Below are the surface energy and mean nearest-neighbour distance of 7 films with (11-20) faces, all computed with HSE06 using the unnamed code.

\begin{tabular}{lrrrr}
\hline
crystal & crystal structure & film & surface energy (J/m²) & mean nearest-neighbour distance (Å) \\
\hline
ScInS2(11-20) & P6\_3/mmc & 7.3 Å & 0.545 & 2.5823 \\
ZrZnN2(11-20) & P3m1 & 9.8 Å & 1.520 & 1.9735 \\
ZnInAsTe(11-20) & R3m & 4.3 Å & 0.327 & 2.5067 \\
Zn2BeTeSe2(11-20) & P3m1 & 6.0 Å & 0.400 & 2.3278 \\
Mg2CdHgTe4(11-20) & P3m1 & 9.2 Å & 0.223 & 2.7578 \\
GaBiTeO6(11-20) & P312 & 10.4 Å & 1.040 & 1.9257 \\
ZrGe2O6(11-20) & P-31m & 9.8 Å & 1.262 & 1.8629 \\
\hline
\end{tabular}

The surface energy ranges from 0.223 J/m² for Mg2CdHgTe4(11-20) to 1.520 J/m² for ZrZnN2(11-20). Surface energy and mean nearest-neighbour distance mostly run opposite: a higher surface energy usually comes with a smaller mean nearest-neighbour distance. One exception is ScInS2(11-20) compared with ZnInAsTe(11-20): a higher surface energy (0.545 J/m² against 0.327 J/m²), but a larger mean nearest-neighbour distance (2.5823 Å against 2.5067 Å). Of the crystals, 4 contain tellurium. Their mean surface energy is 0.497 J/m², against 1.109 J/m² for the others.